Computed band gap, formation energy and mean nearest-neighbour distance for crystals of space group Amm2

The table holds 8 crystals of space group Amm2 with their band gap, formation energy and mean nearest-neighbour distance, all calculated with PBE using VASP.

| crystal | band gap (eV) | formation energy (eV/atom) | mean nearest-neighbour distance (Å) |
|---|---|---|---|
| Li8SiGeO8 | 4.5 | -2.20 | 1.82 |
| KScSn2O6 | 0.9 | -1.93 | 2.11 |
| BaCaTi4Pb2O12 | 2.2 | -2.74 | 1.99 |
| CaTiSeO2 | 1.7 | -2.34 | 2.16 |
| Ba3Ti2PbO9 | 1.2 | -2.63 | 2.14 |
| MgZn3SeS3 | 1.8 | -0.93 | 2.38 |
| ScNb2AlPb4O12 | 2.4 | -2.24 | 2.05 |
| HfTi3Si8 | 0.0 | -0.55 | 2.51 |

As a rough rule, a larger mean nearest-neighbour distance comes with a smaller band gap in these crystals. I note MgZn3SeS3 as an exception. Against KScSn2O6, it has the larger mean nearest-neighbour distance (2.38 Å against 2.11 Å), while its band gap is larger (1.8 eV against 0.9 eV). I split the table: the 4 crystals that contain titanium average 1.3 eV in band gap, the remaining ones 2.4 eV. The band gap runs from 0.0 eV for HfTi3Si8 up to 4.5 eV for Li8SiGeO8.